# Computed density, shear modulus, band gap and elastic constant C12 across crystals of space group R3

Here we present density, shear modulus, band gap and elastic constant C12 for 9 crystals of space group R3, all calculated with PBEsol in Quantum ESPRESSO.

```
crystal	density (g/cm³)	shear modulus (GPa)	band gap (eV)	C12 (GPa)
Co4Si3Ge	7.5	116	0.00	147
Co3IrSi4	8.9	107	0.00	175
Ru4Si3Ge	8.8	106	0.18	153
Li2TaSbO6	6.6	104	3.13	49
Co3PtSi4	8.8	88	0.00	174
Hf3Si3N8	7.5	76	2.75	118
Zr3Si3N8	4.8	72	2.42	118
Y3AlO6	5.2	70	4.59	148
KHgAs3O6	4.4	7	1.44	26
```

The density and the elastic constant C12 broadly rise together: where the density is higher, the elastic constant C12 is mostly higher. For Hf3Si3N8 and Y3AlO6 the pattern is reversed: Hf3Si3N8 leads in density (7.5 g/cm³ against 5.2 g/cm³), yet its elastic constant C12 is lower (118 GPa against 148 GPa). The elastic constant C12 is highest for Co3IrSi4 (175 GPa) and lowest for KHgAs3O6 (26 GPa).